# Outward shift of the neighbours, maximum shift of a host atom and defect formation energy of point defects in crystals that contain niobium

The table covers 11 point defects in crystals that contain niobium. Their outward shift of the neighbours, maximum shift of a host atom and defect formation energy were not measured but calculated, using PBE as implemented in VASP.

| crystal | crystal structure | defect | mean outward shift of neighbours (Å) | max. shift of a host atom (Å) | defect formation energy (eV) |
|---|---|---|---|---|---|
| BaNb2V2O11 | R-3m | V vacancy, cell of 31 atoms | 0.320 | 0.50 | 15.23 |
| NbPO5 | P4/nmm | Nb vacancy, cell of 27 atoms | 0.255 | 0.25 | 18.01 |
| Ti3NbO8 | Pmm2 | O vacancy (site 2 of 6), cell of 23 atoms | -0.121 | 0.25 | 5.97 |
| NbWMoSi6 | I4mm | Si vacancy (next to 4 Mo, 5 Si and 1 W), cell of 35 atoms | -0.020 | 0.14 | 2.97 |
| NbAl10W | P312 | Al vacancy (site 4 of 5), cell of 35 atoms | -0.021 | 0.14 | 2.35 |
| NbPS | Immm | S-on-P antisite, cell of 30 atoms | 0.031 | 0.11 | 0.46 |
| NaLiNb2O6 | R3 | Na vacancy, cell of 39 atoms | 0.064 | 0.09 | 4.39 |
| TaNbAl6 | C2/m | Nb-on-Al antisite (next to 8 Al, 3 Nb and 1 Ta), cell of 24 atoms | -0.003 | 0.05 | 1.74 |
| Ta2Nb2AsP3 | Cm | As-on-P antisite (site 2 of 3), cell of 24 atoms | 0.044 | 0.05 | 0.86 |
| NbAlFe2 | Heusler | Nb vacancy, cell of 31 atoms | -0.043 | 0.04 | 4.50 |
| TaNbB2O8 | I-4m2 | Nb-on-Ta antisite, cell of 48 atoms | 0.000 | 0.00 | 0.64 |

No clear connection between the outward shift of the neighbours and the maximum shift of a host atom appeared in these data. The outward shift of the neighbours ranged from -0.121 Å for the O vacancy in Ti3NbO8 to 0.320 Å for the V vacancy in BaNb2V2O11.